## Data brief: shear modulus and volume per atom of crystals of space group Cm

For 14 crystals of space group Cm, the shear modulus and volume per atom were calculated with SevenNet-l3i5 using SevenNet 0.13.0. The results are tabulated below.

```
crystal         shear modulus (GPa)  volume per atom (Å³)
InPN2O                           38                  13.7
W3Si5Ge                          96                  14.0
ScAlIn2N4                        53                  14.2
ZrSnPb2O6                        55                  14.9
MgZnCd2Hg2O6                     21                  15.9
Al5Cu2Ag2Rh                      32                  15.9
Sc3ZrHf4Si4Ge4                   50                  18.3
Si7Ge2Sn2C                       25                  21.0
Al7SbAs2P4                       34                  22.7
AlGa4SbAs2P2                     33                  23.5
Ga5InSb3AsP2                     26                  26.3
Al3InSb2AsP                      24                  27.5
MnCdTeSe                         12                  30.6
Al4InSb5                         16                  31.4
```

Crystals with a larger volume per atom mostly had a lower shear modulus. An exception appeared between AlGa4SbAs2P2 and MgZnCd2Hg2O6. The volume per atom was 23.5 Å³ for AlGa4SbAs2P2 and 15.9 Å³ for MgZnCd2Hg2O6, but the shear modulus was 33 GPa and 21 GPa, so the shear modulus of AlGa4SbAs2P2 was higher. Averaged over the 3 crystals that contain germanium, the shear modulus was 57 GPa, against 31 GPa for the rest.